**How films with (010) faces compare in electron affinity, minimum direct gap and ionisation energy**

Here are 18 films with (010) faces, each with its electron affinity, minimum direct gap and ionisation energy. The numbers come from calculations with HSE06@PBE, run in GPAW. The atomic positions and cells come from an earlier relaxation with PBEsol.

| crystal | crystal structure | film | electron affinity (eV) | minimum direct gap (eV) | ionisation energy (eV) |
|---|---|---|---|---|---|
| SrCa3O4(010) | C2/m | 5.2 Å | 1.590 | 2.779 | 4.37 |
| Li3AuS2(010) | Ibam | 16.9 Å | 1.816 | 2.711 | 4.53 |
| Ge2SnC3(010) | Imm2 | 15.0 Å, H-capped | 2.305 | 2.525 | 4.75 |
| Ge2TeS(010) | Cm | 4.0 Å | 3.659 | 1.579 | 5.16 |
| AlGa2As2P(010) | Imm2 | 11.9 Å | 3.963 | 2.143 | 5.53 |
| Al2AsP(010) | Pmc2_1 | 13.6 Å | 3.721 | 2.299 | 5.77 |
| Al3AsP2(010) | Imm2 | 17.6 Å | 4.301 | 2.280 | 5.94 |
| AlInP2(010) | Cm | 6.0 Å | 4.118 | 1.949 | 6.03 |
| GaInN2(010) | Cm | 10.1 Å | 4.420 | 1.833 | 6.23 |
| Mg3Zn2O5(010) | Immm | 4.2 Å | 2.495 | 4.043 | 6.54 |
| Al2GaN3(010) | Imm2 | 14.1 Å | 2.951 | 3.830 | 6.56 |
| Li5BrCl4(010) | Immm | 10.3 Å | 1.010 | 6.001 | 7.01 |
| MgZnO2(010) | Cm | 4.9 Å | 3.179 | 3.896 | 7.05 |
| TaNbO5(010) | P2_1/m | 7.7 Å | 3.345 | 5.041 | 7.69 |
| HfSiO4(010) | Cmmm | 6.5 Å | 4.630 | 3.997 | 8.63 |
| ZrGeO4(010) | Cmmm | 6.7 Å | 5.153 | 3.690 | 8.84 |
| SiO2(010) | Pna2_1 | 7.0 Å | 3.836 | 5.572 | 9.37 |
| SiGeO4(010) | Pc | 14.1 Å | 4.500 | 4.915 | 9.40 |

The minimum direct gap spans a range from 1.579 eV for Ge2TeS(010) to 6.001 eV for Li5BrCl4(010). Crystals with a larger minimum direct gap tend to have a higher ionisation energy as well. SrCa3O4(010) and GaInN2(010) break the pattern. The minimum direct gap of SrCa3O4(010), 2.779 eV, is larger than the 1.833 eV of GaInN2(010). Even so, its ionisation energy is lower: 4.37 eV against 6.23 eV.